# Defect formation energy and maximum shift of a host atom calculated for nitrogen interstitials in crystals that contain silicon

Using SevenNet 0.13.0 with SevenNet-l3i5, we computed the defect formation energy and maximum shift of a host atom of 9 nitrogen interstitials in crystals that contain silicon, and the table reports the results.

```
crystal    crystal structure                                                                   defect  defect formation energy (eV)  max. shift of a host atom (Å)
Si3N4                  I-43d                                         N interstitial, cell of 57 atoms                         4.469                          0.961
Si3Ge3N8                 P-6                                         N interstitial, cell of 29 atoms                         3.937                          0.460
Si2GeN4                   Cc                                         N interstitial, cell of 29 atoms                         3.642                          0.529
ZrSi5N8                  I-4                                         N interstitial, cell of 29 atoms                         2.328                          0.911
ZnSiN2                   R3m                                         N interstitial, cell of 29 atoms                         2.278                          0.706
Ti5SiN8                  I-4                                         N interstitial, cell of 29 atoms                         1.967                          0.697
TiSi2                   Fddd  N interstitial, −3% biaxial strain in the (010) plane, cell of 37 atoms                         1.544                          0.361
Sc4Ir7Si6              Im-3m                                         N interstitial, cell of 35 atoms                         0.435                          0.374
ZrSi                    Cmcm                                         N interstitial, cell of 25 atoms                        −0.263                          0.113
```

The defect formation energy ranges from −0.263 eV for the N interstitial in ZrSi to 4.469 eV for the N interstitial in Si3N4. Crystals with a higher defect formation energy tend to have a larger maximum shift of a host atom as well, although the trend is not strict.

The N interstitial in Si3Ge3N8 runs against this trend. Its defect formation energy is higher than that of the N interstitial in ZnSiN2 (3.937 eV against 2.278 eV), yet its maximum shift of a host atom is smaller (0.460 Å against 0.706 Å). A mean defect formation energy of 3.103 eV is found for the 6 crystals that contain nitrogen, compared with 0.572 eV for the rest. Each defect is neutral, and its energy is defined for atoms exchanged with the pure elements.